## Crystals that contain oxygen, calculated formation energy, density and volume per atom

Using MACE 0.3.16 with MACE-MPA-0, we computed the formation energy, density and volume per atom of 8 crystals that contain oxygen. The table gives the values.

\begin{tabular}{lrrrr}
\hline
crystal & structure & formation energy (eV/atom) & density (g/cm³) & volume per atom (Å³) \\
\hline
Sr3Ru2O7 & I4/mmm & -2.0913 & 5.914 & 13.5 \\
NbSbO4 & P2\_1/c & -2.2111 & 5.267 & 14.6 \\
GaPb2SbO6 & P4/mmm & -1.5007 & 8.848 & 13.2 \\
La2O3 & R-3c & -3.5610 & 6.065 & 17.8 \\
YBi2BrO4 & P4/mmm & -2.1579 & 7.562 & 17.9 \\
Ru2CO & P-6m2 & 0.0554 & 9.442 & 10.1 \\
Ta2O5 & Pbam & -2.9621 & 6.034 & 17.4 \\
Na6MgO4 & P6\_3mc & -1.5681 & 2.474 & 13.8 \\
\hline
\end{tabular}

Crystals with a larger volume per atom mostly had a lower formation energy, though not in every case. YBi2BrO4 and Ta2O5 went against the tendency. The volume per atom was larger for YBi2BrO4 (17.9 Å³) than for Ta2O5 (17.4 Å³), while the formation energy of YBi2BrO4 (-2.1579 eV/atom) was higher than that of Ta2O5 (-2.9621 eV/atom). The formation energy ranged from -3.5610 eV/atom for La2O3 to 0.0554 eV/atom for Ru2CO.